**Crystals that contain hydrogen, with calculated elastic constant C44, elastic constant C11 and elastic constant C33**

Calculations with PBEsol in the unnamed code gave the elastic constant C44, elastic constant C11 and elastic constant C33 of the 8 crystals that contain hydrogen listed here.

```
crystal        structure  C44 (GPa)  C11 (GPa)  C33 (GPa)
RbGaSbH             P3m1       15.5       72.1       29.9
CaCdSnH2            P3m1       24.7       84.1       47.2
Ba2Fe2H2Se2O      I4/mmm       38.1      114.2       60.6
Sr2CaGa3Si3H3         R3       43.2      156.9       66.7
Cs2LiGaH6          P-3m1       11.0       41.4       67.4
Ca2AsH            P4/mmm       21.4       99.8      105.1
La2HS2F            P-6m2       53.0      183.3      120.0
Th2AlH4           I4/mcm       66.8      181.9      212.1
```

The table showed a tendency for crystals of higher elastic constant C44 to have a higher elastic constant C11. An exception was CaCdSnH2: its elastic constant C44 of 24.7 GPa was higher than the 21.4 GPa of Ca2AsH, yet its elastic constant C11, 84.1 GPa, was lower than that of Ca2AsH, 99.8 GPa. The highest elastic constant C44 was calculated for Th2AlH4, at 66.8 GPa, and the lowest elastic constant C44 for Cs2LiGaH6, at 11.0 GPa. Divided into the 3 crystals that contain gallium and the remaining ones, the table gave mean values of elastic constant C44 of 23.2 GPa and 40.8 GPa. The calculations did not settle whether each of these crystals can be made. Some of them exist only on paper.